### Calculated formation energies, crystals that contain nitrogen

I computed formation energies for 9 crystals that contain nitrogen with r2SCAN, using VASP 6.6.1. The results are in the table. The mean atomic mass is not computed. I derived it from the formula.

```json
[
  {"crystal": "YSc4N5 (R-3m)", "formation energy (eV/atom)": -2.14, "mean atomic mass (u)": 33.88},
  {"crystal": "Y3Sc2BN6 (P2/m)", "formation energy (eV/atom)": -1.26, "mean atomic mass (u)": 37.62},
  {"crystal": "YScN2 (R-3m)", "formation energy (eV/atom)": -2.07, "mean atomic mass (u)": 40.47},
  {"crystal": "Zr3TiN4 (I4/mmm)", "formation energy (eV/atom)": -1.94, "mean atomic mass (u)": 47.20},
  {"crystal": "Y2GaInN4 (Pm)", "formation energy (eV/atom)": -0.99, "mean atomic mass (u)": 52.30},
  {"crystal": "Ga3InAsN3 (Amm2)", "formation energy (eV/atom)": -0.30, "mean atomic mass (u)": 55.12},
  {"crystal": "Hf3VN4 (Imm2)", "formation energy (eV/atom)": -1.71, "mean atomic mass (u)": 80.31},
  {"crystal": "W5Mo3N8 (C2/m)", "formation energy (eV/atom)": -0.37, "mean atomic mass (u)": 82.44},
  {"crystal": "TaWCN (Pmm2)", "formation energy (eV/atom)": -0.76, "mean atomic mass (u)": 97.70}
]
```

Of all entries, Ga3InAsN3 has the highest formation energy (-0.30 eV/atom) and YSc4N5 the lowest (-2.14 eV/atom). A higher formation energy tends to go with a higher mean atomic mass, though not in every case. One exception: Y3Sc2BN6 has a higher formation energy than Zr3TiN4, -1.26 eV/atom against -1.94 eV/atom, but its mean atomic mass is lower, 37.62 u against 47.20 u. Crystals that contain scandium (3 of them) show a mean formation energy of -1.82 eV/atom. The others show -1.01 eV/atom.